Volume per atom and Fermi velocity for a set of crystals that contain phosphorus

The table lists the volume per atom and Fermi velocity of 6 crystals that contain phosphorus. All values were calculated with PW91 in VASP.

```
crystal	structure	volume per atom (Å³)	mean Fermi velocity (×10⁵ m/s)
HfMoPC	P3m1	13.859	3.1
WP	wurtzite	16.479	4.6
WP	rock salt	15.390	5.0
NiP	Cmcm	12.411	6.0
WP	WC type	14.718	6.5
WP	NiAs type	14.702	6.6
```

The volume per atom does not follow the Fermi velocity in any consistent way here. The Fermi velocity ranges from 3.1 ×10⁵ m/s for HfMoPC to 6.6 ×10⁵ m/s for WP (NiAs type).